We calculated the band gap and lattice parameter a of 9 crystals of space group P-3m1 that contain sulfur with rev-vdW-DF2 in Quantum ESPRESSO 7.5, and the table summarizes the results. Unlike the other columns, the mean atomic mass follows from the chemical formula and needs no calculation.

| crystal | mean atomic mass (u) | band gap (eV) | a (Å) |
|---|---|---|---|
| Bi4SeS | 158 | 0.00 | 4.173 |
| BiS | 121 | 0.00 | 4.121 |
| Sb4SeS | 100 | 0.00 | 4.120 |
| SnSeS | 77 | 0.68 | 3.778 |
| As4SeS | 68 | 0.00 | 3.706 |
| Sb2S3 | 68 | 0.40 | 3.911 |
| ZrTiSe2S2 | 60 | 0.00 | 3.592 |
| ZrTiS4 | 45 | 0.21 | 3.535 |
| BS | 21 | 2.04 | 3.056 |

Bi4SeS has the largest lattice parameter a in the table (4.173 Å), and BS the smallest (3.056 Å). Crystals with a higher mean atomic mass mostly have a larger lattice parameter a as well, though this is a tendency and not a strict rule. SnSeS and Sb2S3 go against this trend. SnSeS has the higher mean atomic mass of the two (77 u against 68 u), yet its lattice parameter a (3.778 Å) is smaller than that of Sb2S3 (3.911 Å). Down the group, the lattice parameter a rises steadily: As4SeS 3.706 Å, Sb4SeS 4.120 Å, Bi4SeS 4.173 Å.